Listed below are 8 point defects in crystals that contain zinc together with their maximum gap near the Fermi level and maximum shift of a host atom. These quantities were computed with PBE, and the calculations were run in Quantum ESPRESSO.

```
crystal     crystal structure                                                                      defect  max. gap near the Fermi level (eV)  max. shift of a host atom (Å)
Zn2TeSe                  P3m1                        Zn vacancy (next to 1 Se and 3 Te), cell of 35 atoms                                0.48                            0.2
Mg2Zn2CdO5                R3m                           Cd-on-Zn antisite (site 2 of 2), cell of 30 atoms                                0.45                            0.2
ZnCd3S4                 P-43m                                           Cd interstitial, cell of 33 atoms                                0.92                            0.2
ZnCd2S3                Cmc2_1                                         Cd-on-Zn antisite, cell of 24 atoms                                1.25                            0.2
ZnO                       R3m    Li interstitial, +1% biaxial strain in the (111) plane, cell of 33 atoms                                0.60                            0.2
ZnCdTeSe                  R3m                                         Cd-on-Zn antisite, cell of 28 atoms                                0.57                            0.2
ZnCdSeS                  P3m1  S-on-Se antisite, +1% biaxial strain in the (0001) plane, cell of 36 atoms                                1.07                            0.1
Mg3ZnO4                 Pm-3m                                  O vacancy (next to 6 Mg), cell of 31 atoms                                1.37                            0.0
```

The values of the maximum gap near the Fermi level span the interval between 0.45 eV, found for the Cd-on-Zn antisite in Mg2Zn2CdO5, and 1.37 eV, found for the O vacancy in Mg3ZnO4. As a rule, though with some deviations, the crystals whose maximum shift of a host atom is larger are those whose maximum gap near the Fermi level is smaller. One deviation concerns the Cd-on-Zn antisite in ZnCd2S3 and the S-on-Se antisite in ZnCdSeS. The maximum shift of a host atom is larger for the Cd-on-Zn antisite in ZnCd2S3, at 0.2 Å against 0.1 Å, but the maximum gap near the Fermi level of the Cd-on-Zn antisite in ZnCd2S3, 1.25 eV, is larger than that of the S-on-Se antisite in ZnCdSeS, 1.07 eV. Among the crystals in the table, 3 contain sulfur. Their mean maximum gap near the Fermi level is 1.08 eV, compared with 0.69 eV for the remainder.